### A table of crystals of the CdI2 type: Fermi velocity, minimum optical phonon frequency and lattice parameter c

What follows is a set of 14 crystals of the CdI2 type, with the Fermi velocity, minimum optical phonon frequency and lattice parameter c of each worked out by calculation with r2SCAN in VASP 6.6.1.

| crystal | mean Fermi velocity (×10⁵ m/s) | min. optical phonon at Γ (cm⁻¹) | c (Å) |
|---|---|---|---|
| Al2In | 13.59 | 45 | 7.4449 |
| Al2Cd | 12.70 | 65 | 7.3776 |
| MgAl2 | 12.18 | 135 | 7.1307 |
| WMo2 | 8.01 | 182 | 2.7313 |
| Ta2N | 6.60 | 95 | 4.8996 |
| PdTe2 | 6.50 | 73 | 5.2508 |
| CaSi2 | 6.49 | 180 | 4.9501 |
| SrSi2 | 6.46 | 152 | 5.1599 |
| Nb2N | 6.25 | 139 | 4.8587 |
| BaSi2 | 5.72 | 139 | 5.3780 |
| V2N | 4.08 | 214 | 4.4197 |
| Ag2O | 3.76 | 127 | 4.8760 |
| MnFe2 | 2.97 | 147 | 5.9424 |
| MnNi2 | 2.62 | 121 | 6.0309 |

The minimum optical phonon frequency spans the range from 45 cm⁻¹ for Al2In to 214 cm⁻¹ for V2N. As a loose trend, the minimum optical phonon frequency is lower in those crystals whose lattice parameter c is larger. The comparison of MnFe2 with Ta2N goes against the trend. With 5.9424 Å to 4.8996 Å, MnFe2 has the larger lattice parameter c, but with 147 cm⁻¹ to 95 cm⁻¹, its minimum optical phonon frequency is the higher of the two. The lattice parameter c of PdTe2 (5.2508 Å) is close to that of SrSi2 (5.1599 Å), but the minimum optical phonon frequency is not: 73 cm⁻¹ for PdTe2, 152 cm⁻¹ for SrSi2. Where only one element changes, going down a group of the periodic table, the minimum optical phonon frequency drops each time (CaSi2 180 cm⁻¹, SrSi2 152 cm⁻¹, BaSi2 139 cm⁻¹).